All values in the table are calculated results: the volume per atom, band gap and density of 9 crystals of space group Cm, obtained with PBE in the unnamed plane-wave code.

| crystal | volume per atom (Å³) | band gap (eV) | density (g/cm³) |
|---|---|---|---|
| Al2SiGeO7 | 10.78 | 3.488 | 3.73 |
| Zn3Cd2Se2S3 | 23.71 | 1.159 | 4.73 |
| SiGeSnN4 | 10.75 | 1.131 | 6.08 |
| Al2Ga2InAs2P3 | 22.93 | 1.092 | 3.99 |
| LaScTa2Se8 | 28.50 | 0.560 | 5.72 |
| Hf2CN | 12.20 | 0.000 | 13.03 |
| MnFe4Ni11 | 11.27 | 0.000 | 8.51 |
| In6SbAs2P3 | 24.51 | 0.000 | 5.95 |
| AlGa2In3Sb6 | 33.17 | 0.000 | 5.18 |

Crystals with a larger band gap mostly have a lower density. This does not hold for SiGeSnN4 and AlGa2In3Sb6, though: the band gap of SiGeSnN4 is larger (1.131 eV compared with 0.000 eV), yet its density is higher than that of AlGa2In3Sb6 (6.08 g/cm³ compared with 5.18 g/cm³). The 3 crystals that contain aluminium have a mean band gap of 1.527 eV, compared with 0.475 eV for the others. Volumes from PBE tend to be a bit larger than measured ones, which makes the densities a bit too low. Calculations like these do not tell us whether all of these crystals can actually be made, and some of them exist only on paper.